The gap between filled and empty levels and maximum atomic spin moment of 6 point defects in crystals that contain bromine fill the table below. None of these numbers is measured. VASP computes them all with r2SCAN+rVV10. The structures come from an earlier relaxation with r2SCAN.

| crystal | crystal structure | defect | gap between filled and empty levels (eV) | max. spin moment of an atom (μB) |
|---|---|---|---|---|
| CsK3IBr3 | Pm-3m | Cs vacancy, cell of 31 atoms | 0.0 | 0.1 |
| LiBr | wurtzite | Br interstitial, cell of 37 atoms | 1.0 | 0.3 |
| CsCdBr3 | cubic perovskite | 25% Au | 0.2 | 0.4 |
| Mg4AsBr3Cl2 | P-62m | Mg vacancy (next to 2 As and 3 Br), cell of 29 atoms | 1.5 | 0.4 |
| Ca2Br3Cl | Pm | Bi-doped, cell of 24 atoms | 1.4 | 0.4 |
| Li6PBrO5 | F-43m | P vacancy, cell of 51 atoms | 0.0 | 1.0 |

We find no obvious pattern linking the maximum atomic spin moment to the gap between filled and empty levels across the table.